For 7 films that contain tin, the ionisation energy, minimum direct gap and electron affinity were calculated in VASP at the RPBE level and are listed below. Before these calculations, all structures were relaxed using PBE.

```
crystal,crystal structure,film,ionisation energy (eV),minimum direct gap (eV),electron affinity (eV)
Rb2SnF6(11-20),P-3m1,9.3 Å,8.0,4.993,3.0
SnF2(001),P4_12_12,6.4 Å,5.5,3.201,2.6
Tl2SnCl6(111),Fm-3m,5.9 Å,7.3,2.880,4.4
Si3GeSn2(100),Imm2,"6.2 Å, H-capped",4.5,0.951,3.6
GeSn2C(11-20),R3m,4.0 Å,4.4,0.620,3.9
SnO2(100),P4_2/nmc,14.4 Å,6.5,0.580,6.1
Ge3Sn(11-20),R3m,"12.7 Å, H-capped",4.3,0.274,4.1
```

The largest minimum direct gap in the table belongs to Rb2SnF6(11-20) (4.993 eV), the smallest to Ge3Sn(11-20) (0.274 eV). Where ionisation energy is higher, minimum direct gap is usually larger too. Against the tendency, SnO2(100) shows a higher ionisation energy than Si3GeSn2(100) (6.5 eV vs. 4.5 eV), while its minimum direct gap is smaller (0.580 eV vs. 0.951 eV). For the 3 entries that contain germanium, the mean minimum direct gap comes to 0.615 eV. For the rest it is 2.913 eV.